Films with (10-10) faces: mean nearest-neighbour distance, work function and surface energy

The table below lists the mean nearest-neighbour distance, work function and surface energy of 10 films with (10-10) faces, all calculated with PBE in VASP 6.6.1.

```
crystal          crystal structure    film  mean nearest-neighbour distance (Å)  work function (eV)  surface energy (J/m²)
LiC6(10-10)                 P6/mmm   3.7 Å                                1.474                6.19                   3.48
TaSiC2(10-10)               P6_3mc   8.3 Å                                1.918                4.03                   1.54
Ti2CN(10-10)                  R-3m   4.4 Å                                1.968                4.21                   3.69
TaMoN2(10-10)                P-3m1   5.0 Å                                2.123                4.56                   1.83
Ti4Al2CN(10-10)              P-3m1  10.5 Å                                2.244                3.77                   2.55
NiS(10-10)               NiAs type   9.0 Å                                2.338                5.37                   0.44
Pd(10-10)                      hcp   4.8 Å                                2.701                5.24                   1.28
PtSb(10-10)              NiAs type   7.3 Å                                2.732                4.56                   0.59
Pt(10-10)                      hcp  12.0 Å                                2.742                5.58                   1.03
LiMg2(10-10)                   R32   4.7 Å                                2.947                3.29                   0.64
```

The highest surface energy in the table belongs to Ti2CN(10-10) (3.69 J/m²), and the lowest to NiS(10-10) (0.44 J/m²). The mean nearest-neighbour distances and surface energies broadly run against each other: where the mean nearest-neighbour distance is larger, the surface energy is mostly lower. One departure concerns Pt(10-10) and NiS(10-10). The mean nearest-neighbour distance is 2.742 Å for Pt(10-10) and 2.338 Å for NiS(10-10), while the surface energy is 1.03 J/m² and 0.44 J/m² respectively, so the surface energy of Pt(10-10) is higher despite the larger mean nearest-neighbour distance.